The table lists the maximum atomic spin moment and gap between filled and empty levels of 10 point defects in crystals that contain aluminium, calculated with r2SCAN in VASP.

| crystal | crystal structure | defect | max. spin moment of an atom (μB) | gap between filled and empty levels (eV) |
|---|---|---|---|---|
| Al2B3N5 | R3m | Pb-doped, cell of 40 atoms | 0.28 | 0.549 |
| Al2Ga3InN6 | Cm | 16.7% Mn | 3.65 | 0.458 |
| LaAlO3 | R-3c | 12.5% Pb | 0.31 | 0.558 |
| MnAlO3 | P-1 | Zn-doped, cell of 30 atoms | 3.69 | 0.440 |
| AlAgSiO4 | I-4 | Ga-doped, cell of 35 atoms | 0.12 | 0.000 |
| YAlO3 | Pnma | Cd-doped, cell of 40 atoms | 0.17 | 0.085 |
| Al6SbAs5 | P3m1 | Ti-doped, cell of 48 atoms | 0.85 | 0.000 |
| AlN | wurtzite | far pair of Na dopants, cell of 48 atoms | 0.50 | 0.450 |
| ScAlN2 | Pna2_1 | N vacancy (site 2 of 2), cell of 31 atoms | 0.15 | 0.586 |
| GaAlN2 | Cm | Al interstitial, cell of 37 atoms | 0.22 | 0.651 |

No clear link between gap between filled and empty levels and maximum atomic spin moment appears in these data. Al2Ga3InN6 with 16.7% Mn and AlN (far pair of Na dopants) have nearly the same gap between filled and empty levels, 0.458 eV and 0.450 eV, but clearly different maximum atomic spin moments, 3.65 μB and 0.50 μB.